The table below lists the calculated transverse speed of sound and shear modulus of 11 crystals that contain gold. All values were obtained with MACE-MPA-0 in MACE 0.3.16.

| crystal | transverse speed of sound (km/s) | shear modulus (GPa) |
|---|---|---|
| Co3Au (Cu3Au type) | 2.6 | 83.72 |
| AlAuO2 (R-3m) | 2.8 | 72.19 |
| SrCaAu4O8 (I-4) | 2.1 | 39.47 |
| NdAuPb (P6_3mc) | 1.7 | 33.97 |
| Ni3Au2Sb2 (Cm) | 1.6 | 29.26 |
| InAu2BiO4 (P-3m1) | 1.6 | 25.49 |
| AuSbO2 (R-3m) | 1.4 | 15.24 |
| AuPdBi8 (C222) | 0.9 | 8.81 |
| LiAuTe (Fddd) | 1.0 | 7.12 |
| Cs2CuAuO2 (C2/m) | 1.0 | 5.73 |
| In3Au (Immm) | 0.8 | 5.47 |

The highest shear modulus in the table belongs to Co3Au (83.72 GPa), the lowest to In3Au (5.47 GPa). Read row by row, the table suggests that the shear modulus mostly follows the transverse speed of sound upward. One departure from the rule concerns Cs2CuAuO2 and AuPdBi8. Although Cs2CuAuO2 has the higher transverse speed of sound (1.0 km/s, compared with 0.9 km/s), its shear modulus of 5.73 GPa is lower than the 8.81 GPa of AuPdBi8.